### A data brief on crystals that contain ruthenium: c-axis phonon-limited resistivity at 300 K, mean nearest-neighbour distance and electron mean free path at 300 K

Listed here are 13 crystals that contain ruthenium together with their c-axis phonon-limited resistivity at 300 K, mean nearest-neighbour distance and electron mean free path at 300 K. The values come from r2SCAN calculations run in the unnamed code.

```
crystal	structure	c-axis phonon-limited resistivity at 300 K (μΩ cm)	mean nearest-neighbour distance (Å)	electron mean free path at 300 K (nm)
Al3NiIrRu	P4mm	8.07	2.53	26
Al3Ni2Ru	P4/mmm	13.49	2.51	17
Ru3Mo	P6_3/mmc	15.27	2.68	4
RuMoGe	P-6m2	15.53	2.56	11
NiRu	P4/nmm	13.42	2.52	5
TiTaRu2	P4/mmm	35.51	2.68	4
RhRu	P4/nmm	10.72	2.66	6
Ru3W	P6_3/mmc	19.41	2.68	3
RuB2	P6_3/mmc	15.63	1.96	6
AlRu5	P-62m	67.80	2.66	2
Al3Rh2Ru	P4/mmm	4.64	2.56	37
Al2Ru	P4/mmm	12.99	2.53	14
NbRuGe	P-6m2	22.26	2.60	4
```

On the whole, the electron mean free path at 300 K and the c-axis phonon-limited resistivity at 300 K move in opposite directions: a longer electron mean free path at 300 K mostly goes with a lower c-axis phonon-limited resistivity at 300 K. The trend does not hold for Al3Ni2Ru and RhRu. Although Al3Ni2Ru has a longer electron mean free path at 300 K (17 nm versus 6 nm), its c-axis phonon-limited resistivity at 300 K is higher, at 13.49 μΩ cm compared with 10.72 μΩ cm. At 37 nm, the electron mean free path at 300 K of Al3Rh2Ru is the longest in the set. At the other end is AlRu5, with 2 nm.